## A table of gap between filled and empty levels and maximum atomic spin moment for arsenic vacancies

Every value in the table below is a calculated one: VASP was used with HSE06 to obtain the gap between filled and empty levels and maximum atomic spin moment of 13 arsenic vacancies. Before these calculations, the structures had been relaxed with another method, PBE.

```
crystal	crystal structure	defect	gap between filled and empty levels (eV)	max. spin moment of an atom (μB)
AlGa2InAs4	Pm	As vacancy (next to 3 Ga and 1 In), cell of 31 atoms	0.000	0.073
AlAs	zinc blende	As vacancy, cell of 53 atoms	0.000	0.050
Al5As4P	R3m	As vacancy (site 1 of 4), cell of 29 atoms	0.000	0.082
InAs	Imm2	As vacancy, +2.25% biaxial strain in the (110) plane, cell of 31 atoms	0.000	0.041
BAs	zinc blende	As vacancy, cell of 53 atoms	0.000	0.097
AlGa4As5	Cm	As vacancy (site 3 of 5), cell of 29 atoms	0.020	0.163
Sr2TlAsI2	P-6m2	As vacancy, +0.75% biaxial strain in the (0001) plane, cell of 23 atoms	0.200	0.015
Al4As3P	Amm2	As vacancy (site 2 of 2), cell of 31 atoms	0.238	0.073
In3AsP2	Imm2	As vacancy, cell of 29 atoms	0.249	0.061
Al2AsP	P-4m2	As vacancy, cell of 31 atoms	0.315	0.042
ScAlGa4As6	Cm	As vacancy (site 4 of 6), cell of 35 atoms	0.387	0.084
Al3As2P	Cm	As vacancy (site 3 of 4), cell of 35 atoms	0.575	0.061
CaMgAsBr	Pmm2	As vacancy, cell of 31 atoms	0.773	0.056
```

At one end of the range is the As vacancy in AlGa4As5, whose maximum atomic spin moment is largest in the table at 0.163 μB, and at the other end is the As vacancy in Sr2TlAsI2, whose maximum atomic spin moment is smallest, at 0.015 μB. There is no obvious tendency connecting maximum atomic spin moment and gap between filled and empty levels in this table, so one cannot be used to guess the other. The 3 crystals that contain gallium have a mean maximum atomic spin moment of 0.107 μB, while the rest average 0.058 μB.